### Elastic constant C44 and Drude plasma energy for a set of crystals that contain gold

For each of 17 crystals that contain gold, elastic constant C44 and Drude plasma energy are given. These were obtained with r2SCAN, run in the unnamed code.

```
crystal                C44 (GPa)  Drude plasma energy (eV)
In2CuAu (P-3m1)             34.7                      8.22
Ga2Au (antifluorite)        26.2                      7.72
Ag2AuSn (P-6m2)              6.7                      8.38
CuAuSn2 (P-3m1)             42.0                      7.89
LuAu (CsCl type)            46.3                      6.24
Al2CuAu (P3m1)              37.1                      6.72
InAg2Au (P-6m2)             27.8                      7.23
YAu (CsCl type)             34.8                      5.53
AuSn3 (Cu3Au type)          11.3                      8.20
Cu3Au (Cu3Au type)          74.8                      7.60
Au3Pd (Cu3Au type)          30.3                      7.30
MgAu (CsCl type)            56.3                      8.99
AlGaAu (half-Heusler)       42.9                      8.04
Ag3Au (Cu3Au type)          44.3                      8.47
Al2CoAu (Heusler)           83.0                      5.99
ZnAu (CsCl type)            52.4                      9.64
AuRu (WC type)              48.9                      6.48
```

Of all entries, Al2CoAu has the highest elastic constant C44 (83.0 GPa) and Ag2AuSn the lowest (6.7 GPa). Knowing the Drude plasma energy of a crystal here says little about its elastic constant C44. With almost equal Drude plasma energy, 8.20 eV for AuSn3 and 8.04 eV for AlGaAu, the two still differ clearly in elastic constant C44 (11.3 GPa and 42.9 GPa).